## Computed net spin moment per atom and work function of films with (110) faces

SIESTA was used to compute the net spin moment per atom and work function of 8 films with (110) faces with WC. The table collects the results. These calculations start from structures that were already relaxed with PBE.

| crystal | crystal structure | film | net moment per atom (μB) | work function (eV) |
|---|---|---|---|---|
| VNiSi(110) | half-Heusler | 5.8 Å | 0.13 | 4.43 |
| FeCo(110) | CsCl type | 8.0 Å | 2.28 | 4.74 |
| ScTaCo2(110) | P4/mmm | 13.1 Å | 0.19 | 3.45 |
| ZnFeNiSn(110) | P4mm | 8.6 Å | 0.68 | 4.22 |
| MnAlNiPd(110) | P4mm | 8.3 Å | 1.11 | 4.52 |
| MnNi2Sn(110) | Heusler | 8.6 Å | 1.11 | 4.30 |
| Fe2NiPt(110) | Pmmm | 6.4 Å | 1.75 | 4.87 |
| Co2PdPt(110) | Pmmm | 8.7 Å | 1.16 | 5.13 |

At the top for net spin moment per atom stands FeCo(110), with 2.28 μB. At the bottom stands VNiSi(110), with 0.13 μB. Crystals with a larger work function mostly have a larger net spin moment per atom as well. The rule is not strict, though. VNiSi(110) and ZnFeNiSn(110) go against the trend. The work function is 4.43 eV for VNiSi(110) and 4.22 eV for ZnFeNiSn(110). But the net spin moment per atom is 0.13 μB for VNiSi(110) and 0.68 μB for ZnFeNiSn(110), so it is smaller for VNiSi(110). Co2PdPt(110) and FeCo(110) also go against the trend. Co2PdPt(110) has the larger work function, 5.13 eV against 4.74 eV. Yet its net spin moment per atom is smaller, at 1.16 μB against 2.28 μB. 3 crystals in the table contain iron. Their mean net spin moment per atom is 1.57 μB. For the rest, it is 0.74 μB.